A table of sulfur-doped crystals with their gap between filled and empty levels and change in volume per atom

For 8 sulfur-doped crystals, the table gives the gap between filled and empty levels and change in volume per atom. These are calculated values, obtained with PBEsol in VASP.

```
crystal     crystal structure                     defect  gap between filled and empty levels (eV)  change in volume (%)
Cd2TeSe                  P3m1  S-doped, cell of 36 atoms                                     0.136                  -0.7
Sc2Al2InN5               C2/m  S-doped, cell of 30 atoms                                     0.000                   4.1
K3SbSe4                   R3c  S-doped, cell of 32 atoms                                     1.398                  -0.5
Ga5InAs3P3                 Pm  S-doped, cell of 24 atoms                                     0.000                   1.5
MgSe                 wurtzite  S-doped, cell of 36 atoms                                     2.546                  -0.8
Sr2In2O5                 Ima2  S-doped, cell of 36 atoms                                     1.046                   2.4
GaInP2                  P-4m2  S-doped, cell of 32 atoms                                     0.000                   0.9
Sc2GaN3                  Immm  S-doped, cell of 30 atoms                                     0.000                   3.9
```

The 3 crystals that contain selenium have a mean gap between filled and empty levels of 1.360 eV, the others one of 0.209 eV. As a rule of thumb, a larger gap between filled and empty levels goes with a smaller change in volume per atom in this table, with some exceptions. One exception: S-doped Sr2In2O5 has a larger gap between filled and empty levels than S-doped GaInP2 (1.046 eV against 0.000 eV), while its change in volume per atom is larger (2.4 % against 0.9 %).